Consider the 13 crystals that contain titanium in the table below, whose formation energy and net spin moment per atom have been obtained from PBEsol calculations run in SIESTA.

```
crystal        structure  formation energy (eV/atom)  net moment per atom (μB)
Ti3Cu4            I4/mmm                     -0.1424                       0.1
TiAlInP3            P3m1                     -0.3251                       0.2
Cs2TiPCl           P-6m2                     -0.9062                       0.4
TiCrCuS4            Imma                     -1.0792                       0.4
Zr2HfTiS8           Pmm2                     -1.3184                       0.0
TiRuO4            P2_1/c                     -2.0238                       0.1
Ti2CoNiO6             R3                     -2.2311                       0.5
TiFeO3               R3c                     -2.3377                       0.8
ZrTi2NbGe4O16       I222                     -2.3956                       0.0
Ca3TiNiO6           R-3c                     -2.7954                       0.2
Ca3TiCoO6           R-3c                     -2.8060                       0.3
ZrTiNb2O8         I4/mmm                     -2.9276                       0.0
TiMnF6               R-3                     -3.2551                       0.6
```

Averaging the net spin moment per atom over the 3 crystals that contain zirconium gives 0.0 μB, compared with 0.4 μB for the rest. The net spin moment per atom does not follow the formation energy in any obvious way here. Whether every crystal in the list can be made is not something these calculations reveal, and some of them exist only on paper.